We consider here 7 crystals of space group Cm that contain oxygen, whose mean nearest-neighbour distance and lattice parameter c were computed with LDA in the unnamed code and are listed in the table that follows.

```
crystal    mean nearest-neighbour distance (Å)   c (Å)
TiNbVMoO8                                1.867  6.3885
TiNb2VO8                                 1.878  6.5270
TiNbVWO8                                 1.871  6.3938
HfTi2WO8                                 1.884  6.5745
V3MoO8                                   1.797  6.2757
Be5CoO6                                  1.643  6.6467
TiTa2VO8                                 1.882  6.5177
```

The lattice parameter c ranges from 6.2757 Å for V3MoO8 to 6.6467 Å for Be5CoO6. Knowing the lattice parameter c of a crystal in this set would tell one little about its mean nearest-neighbour distance.